## Calculated volume per atom and elastic constant C44 for crystals that contain barium

With PET-MAD-S 1.6 in UPET, we calculate the volume per atom and elastic constant C44 of 10 crystals that contain barium and list them below.

```
crystal           structure  volume per atom (Å³)  C44 (GPa)
BaMoO3     cubic perovskite                  13.2      87.46
BaNbO3     cubic perovskite                  13.8      81.75
BaZrO3     cubic perovskite                  14.8      87.12
BaCdCl2F2              R-3m                  22.6      17.62
BaGe2P2              I4/mmm                  23.9       0.93
BaAsH                   R3m                  26.0      27.29
BaPtPb                P-6m2                  31.0      22.04
BaPtPb                P2_13                  32.4      11.15
BaHgTe2                R-3m                  35.5       4.03
K5Ba2Sb3             I4/mmm                  44.3       8.70
```

The elastic constant C44 and the volume per atom mostly move in opposite directions in this table. The tendency fails for BaPtPb (P2_13) against BaGe2P2: the elastic constant C44 of BaPtPb (P2_13) is higher (11.15 GPa versus 0.93 GPa), and still its volume per atom is larger (32.4 Å³ versus 23.9 Å³).